The table lists 7 films with (10-10) faces with their minimum direct gap, electron affinity, mean nearest-neighbour distance and surface energy, calculated with PBEsol in SIESTA.

| crystal | crystal structure | film | minimum direct gap (eV) | electron affinity (eV) | mean nearest-neighbour distance (Å) | surface energy (J/m²) |
|---|---|---|---|---|---|---|
| Rb2LiRhCl6(10-10) | P-3m1 | 17.9 Å | 1.62 | 3.4 | 2.560 | 0.17 |
| LaCl3(10-10) | P6_3/m | 13.2 Å | 3.79 | 3.7 | 2.904 | 0.23 |
| GaAs(10-10) | wurtzite | 10.3 Å | 1.06 | 3.8 | 2.439 | 0.61 |
| Li3N(10-10) | P6/mmm | 12.5 Å | 1.22 | 1.5 | 2.030 | 0.66 |
| AlP(10-10) | wurtzite | 13.5 Å | 1.82 | 3.9 | 2.348 | 0.90 |
| ZnO(10-10) | wurtzite | 11.2 Å | 1.11 | 4.6 | 1.922 | 1.26 |
| InN(10-10) | wurtzite | 6.2 Å | 0.80 | 4.5 | 2.088 | 1.27 |

Crystals with a larger mean nearest-neighbour distance mostly have a lower surface energy. The tendency does not hold for LaCl3(10-10) and Rb2LiRhCl6(10-10). Although LaCl3(10-10) has the larger mean nearest-neighbour distance, 2.904 Å compared with 2.560 Å, its surface energy of 0.23 J/m² is higher than the 0.17 J/m² of Rb2LiRhCl6(10-10). Among these crystals, Rb2LiRhCl6(10-10) has the lowest surface energy, 0.17 J/m², while that of InN(10-10) is highest, 1.27 J/m².